**Band gaps for a set of crystals that contain hydrogen**

The band gaps in the following table were computed in VASP with mBJ, for 10 crystals that contain hydrogen. The structures used here come from an earlier relaxation with PBE, not with the method used for these values. The mean atomic mass in the table is not a result of the calculations. It follows directly from the formula.

| crystal | band gap (eV) | mean atomic mass (u) |
|---|---|---|
| Cs4TaBiH12 (P-3m1) | 0.0 | 52 |
| Cu2H2SO (Pm) | 0.9 | 30 |
| NaAgH2S2 (Pccm) | 3.8 | 33 |
| ScHO2 (Pnma) | 5.8 | 19 |
| NaCuH2S2 (Pccm) | 2.7 | 25 |
| LiTa2HO6 (R3) | 4.7 | 47 |
| CsAlH4 (Pnma) | 7.1 | 27 |
| YHO2 (Pnma) | 6.8 | 30 |
| CsAsH2O4 (P2_1/m) | 6.3 | 34 |
| SrMgH4 (Cmc2_1) | 4.6 | 19 |

CsAlH4 has the largest band gap in the table, 7.1 eV, and Cs4TaBiH12 the smallest, 0.0 eV. The mean atomic mass does not follow the band gap in any obvious pattern here. On average, the band gap is 2.5 eV for the 3 crystals that contain sulfur and 5.0 eV for the remaining ones.